For 10 crystals that contain tellurium, we calculated the density, volume per atom and band gap with PBEsol in SIESTA 5.4.2, and the results are collected in the table below.

```
crystal	structure	density (g/cm³)	volume per atom (Å³)	band gap (eV)
Mg2TeSe	P3m1	3.51	30.15	1.8
Pb2TeSe	P3m1	6.56	39.28	0.9
ZnBeHg2Te4	Pmm2	6.79	30.14	0.6
Pb3Te2Se	Immm	8.20	32.24	0.5
Cd4Hg2Te4SeS	C2	6.39	31.86	0.2
CdHgTeS	P4/mmm	8.40	23.35	0.0
AgInTe2	R-3m	7.54	26.31	0.0
PdTe	zinc blende	7.22	26.91	0.0
InGeBiTe4	I-4m2	6.82	31.54	0.0
Cd4TeSe3	Pm-3m	7.07	23.92	0.0
```

A larger band gap mostly goes together with a lower density. For Pb3Te2Se and InGeBiTe4, the trend does not hold: the band gap is 0.5 eV for Pb3Te2Se and 0.0 eV for InGeBiTe4, whereas the density is 8.20 g/cm³ and 6.82 g/cm³, respectively, so the density of Pb3Te2Se is higher. As is usual for PBEsol, the calculated band gaps tend to be smaller than those measured. Calculations of this kind do not show whether all of these crystals can be made, and some of them exist only on paper.